### The work function and density of states near the Fermi level of films with (11-20) faces

The table lists the work function and density of states near the Fermi level of 12 films with (11-20) faces, all calculated with PBEsol in VASP. The geometries are those obtained by relaxing each crystal with PBE.

```
crystal           crystal structure    film  work function (eV)  DOS within 0.2 eV of the Fermi level (states/eV per atom)
NbSiC2(11-20)                  P3m1   9.7 Å                3.92                                                       0.39
Si6SnC(11-20)                   R3m  11.3 Å                4.28                                                       0.28
AuPdSn2(11-20)                P-3m1   4.2 Å                4.36                                                       0.40
MgB2(11-20)                  P6/mmm   6.2 Å                4.37                                                       0.31
CuAuSnBi(11-20)                P3m1   4.4 Å                4.38                                                       0.36
Si2Ge3C3(11-20)                P3m1   8.2 Å                4.64                                                       0.27
NiPd(11-20)                    R-3m   8.1 Å                4.76                                                       1.77
MoP(11-20)                  WC type   4.9 Å                4.81                                                       0.40
Ni2SeS(11-20)                 P-6m2   7.1 Å                4.91                                                       1.06
CoNiSi3Ge(11-20)                R3m   7.7 Å                4.96                                                       0.44
CoAuAs2(11-20)                P-3m1   7.7 Å                4.96                                                       0.66
FeCuSe2(11-20)                 P3m1   3.9 Å                5.15                                                       1.00
```

As a rule, though not without exceptions, a larger work function goes with a higher density of states near the Fermi level in this table. Si2Ge3C3(11-20) and NbSiC2(11-20) go against the tendency. With 4.64 eV against 3.92 eV, the work function of Si2Ge3C3(11-20) is larger, while its density of states near the Fermi level, 0.27 states/eV per atom, is lower than that of NbSiC2(11-20), 0.39 states/eV per atom.